Table of band gap and formation energy, crystals of 5 elements

Calculated values of band gap and formation energy follow for 9 crystals of 5 elements. Method: PBE. Program: VASP. Mean atomic mass comes from the chemical formula, not from the calculations.

```
crystal               mean atomic mass (u)  band gap (eV)  formation energy (eV/atom)
AlGaIn2As3P (R3m)                     72.8           0.00                       -0.30
TiAl2GaSb2As2 (Pmm2)                  70.6           0.00                       -0.17
Al2Ga2Sb2AsP (Pm)                     67.9           0.00                       -0.25
BaNaHfBiO6 (P4/nmm)                   64.4           1.23                       -2.24
Al3GaSb2AsP (Pm)                      62.5           0.28                       -0.29
AlGaIn2AsP3 (Pm)                      61.8           0.35                       -0.33
Al4Ga4As5PN2 (Cm)                     51.3           0.41                       -0.42
VCoNiRuSi8 (Cm)                       41.2           0.00                       -0.29
ZrSi4Sn3S2O14 (Pm)                    35.3           1.15                       -2.01
```

The trend is negative. Crystals whose formation energy is higher usually show a smaller band gap. The trend fails for Al3GaSb2AsP and AlGaIn2As3P. Of the two, Al3GaSb2AsP has the higher formation energy, at -0.29 eV/atom against -0.30 eV/atom. Yet its band gap of 0.28 eV is larger than the 0.00 eV of AlGaIn2As3P.